Calculated substitution energy, change in volume per atom and distance to the site's neighbours for antimony-doped crystals

Using GPAW 26.7.0 and PBE+D3(BJ), the substitution energy, change in volume per atom and distance to the site's neighbours were calculated for 9 antimony-doped crystals, as listed in the table below.

| crystal | crystal structure | defect | substitution energy (eV) | change in volume (%) | mean distance to neighbours (Å) |
|---|---|---|---|---|---|
| ZrHfSnSe6 | P3m1 | Sb-doped, cell of 36 atoms | 1.44 | 0.6 | 2.945 |
| NbMo3SeS7 | P3m1 | Sb-doped, cell of 36 atoms | 2.12 | 1.1 | 2.940 |
| Hf3Se2S4 | P-3m1 | Sb-doped, cell of 36 atoms | 2.41 | 0.4 | 2.934 |
| HfTeSe | P3m1 | Sb-doped, cell of 27 atoms | 2.11 | 0.1 | 2.837 |
| WSeS | P6_3mc | Sb-doped, cell of 24 atoms | 2.16 | 1.0 | 2.773 |
| W2Mo2Se3S5 | P3m1 | Sb-doped, cell of 36 atoms | 2.75 | 1.1 | 2.734 |
| Mo2Se3S | P-6m2 | Sb-doped, cell of 36 atoms | 4.40 | 2.3 | 2.657 |
| HfNbS4 | P2/m | Sb-doped, cell of 24 atoms | 2.47 | 4.3 | 2.614 |
| Ga2CS | R3m | Sb-doped, cell of 28 atoms | 2.99 | 2.8 | 2.543 |

In general, where the substitution energy is higher, the distance to the site's neighbours is smaller, with some exceptions. Sb-doped NbMo3SeS7 and Sb-doped HfTeSe go against this: Sb-doped NbMo3SeS7 has a substitution energy of 2.12 eV and Sb-doped HfTeSe one of 2.11 eV, but the distance to the site's neighbours is 2.940 Å for Sb-doped NbMo3SeS7 and 2.837 Å for Sb-doped HfTeSe, so that of Sb-doped NbMo3SeS7 is larger. Each defect is neutral, and its energy is taken relative to the pure elements, with which atoms are exchanged.